**Calculated surface energy, ionisation energy and mean nearest-neighbour distance of films with (100) faces**

We calculated the surface energy, ionisation energy and mean nearest-neighbour distance of 8 films with (100) faces with PBEsol, using VASP 6.6.1, and the results are listed below.

| crystal | crystal structure | film | surface energy (J/m²) | ionisation energy (eV) | mean nearest-neighbour distance (Å) |
|---|---|---|---|---|---|
| MgZn2Te2Se(100) | Imm2 | 6.4 Å | 0.362 | 5.35 | 2.53 |
| AlInP2(100) | Pmn2_1 | 6.0 Å | 0.781 | 5.54 | 2.38 |
| ZnGeN2(100) | Pna2_1 | 10.9 Å | 1.760 | 5.55 | 1.85 |
| HfVO4(100) | Cmmm | 6.5 Å | 0.550 | 6.09 | 1.87 |
| TiGeO4(100) | Pmn2_1 | 8.7 Å | 1.596 | 6.48 | 1.80 |
| ZrTiO4(100) | I-4m2 | 3.9 Å | 0.663 | 7.21 | 1.90 |
| BaLa2Cl8(100) | C2/m | 12.6 Å | 0.214 | 7.49 | 2.85 |
| ZrGeO4(100) | Cmmm | 6.5 Å | 0.722 | 7.96 | 1.89 |

On the whole, a higher surface energy goes with a smaller mean nearest-neighbour distance in this table. Expect some exceptions. Not every pair follows this. For AlInP2(100) the surface energy is 0.781 J/m² and the mean nearest-neighbour distance is 2.38 Å. For HfVO4(100) they are 0.550 J/m² and 1.87 Å. So the higher surface energy here comes with the larger mean nearest-neighbour distance. Crystals that contain germanium (3 of them) have a mean surface energy of 1.359 J/m², whereas the other crystals average 0.514 J/m².